For 8 crystals that contain indium, the mean nearest-neighbour distance and density are given in the following table. The values were obtained from calculations with PBEsol in the unnamed code. The column of mean atomic mass was not produced by the calculations. It is simply worked out from the formula.

```
crystal        structure  mean nearest-neighbour distance (Å)  density (g/cm³)  mean atomic mass (u)
GaInCdO4            Imma                                2.057              6.8                    52
Sc3InN4             C2/c                                2.207              5.5                    38
Al2In3As5            R3m                                2.534              4.9                    77
InBSbN               R3m                                1.885              6.4                    65
InTlPN               R3m                                2.324              7.2                    91
NaIn2AgS4            I-4                                2.504              4.0                    61
In4Cu4TeSe3S4         P1                                2.369              5.5                    75
LiInSe2            I-42d                                2.544              4.5                    70
```

The smallest mean nearest-neighbour distance in this set, 1.885 Å, belongs to InBSbN, and the largest mean nearest-neighbour distance, 2.544 Å, belongs to LiInSe2. As a rule, crystals with a larger mean nearest-neighbour distance are seen to have a lower density, although there are exceptions. The trend does not hold everywhere. Compared with InBSbN, InTlPN has a larger mean nearest-neighbour distance (2.324 Å against 1.885 Å), but its density is higher (7.2 g/cm³ against 6.4 g/cm³).